### Elastic constant C11, elastic constant C12 and longitudinal speed of sound for crystals that contain scandium

The table below lists the elastic constant C11, elastic constant C12 and longitudinal speed of sound of 12 crystals that contain scandium, calculated with CHGNet 0.3.0 in the chgnet package.

| crystal | C11 (GPa) | C12 (GPa) | longitudinal speed of sound (km/s) |
|---|---|---|---|
| La2ScAlO6 (P4/mmm) | 294.20 | 139 | 6.84 |
| LaScRuBiO6 (R3) | 188.65 | 131 | 4.52 |
| ScInO3 (R3c) | 229.13 | 119 | 6.22 |
| ScMn2BiO6 (R3) | 190.53 | 118 | 5.12 |
| Sc2TiBiO6 (R3) | 182.00 | 116 | 5.43 |
| LaScAlBiO6 (R3) | 220.59 | 114 | 5.53 |
| ScFe2BiO6 (R3) | 182.00 | 106 | 5.01 |
| LaScFeBiO6 (R3) | 200.55 | 105 | 4.83 |
| Sr2ScVO6 (I4/m) | 225.86 | 95 | 6.95 |
| ScFeBi2O6 (R3) | 159.98 | 85 | 4.23 |
| ScNiBi (half-Heusler) | 114.51 | 78 | 3.58 |
| ScNiSb (half-Heusler) | 85.35 | 70 | 3.62 |

Crystals with a higher elastic constant C11 mostly have a higher longitudinal speed of sound as well. This does not hold for LaScFeBiO6 and Sc2TiBiO6. The elastic constant C11 of LaScFeBiO6 is higher (200.55 GPa against 182.00 GPa), while its longitudinal speed of sound is lower (4.83 km/s against 5.43 km/s).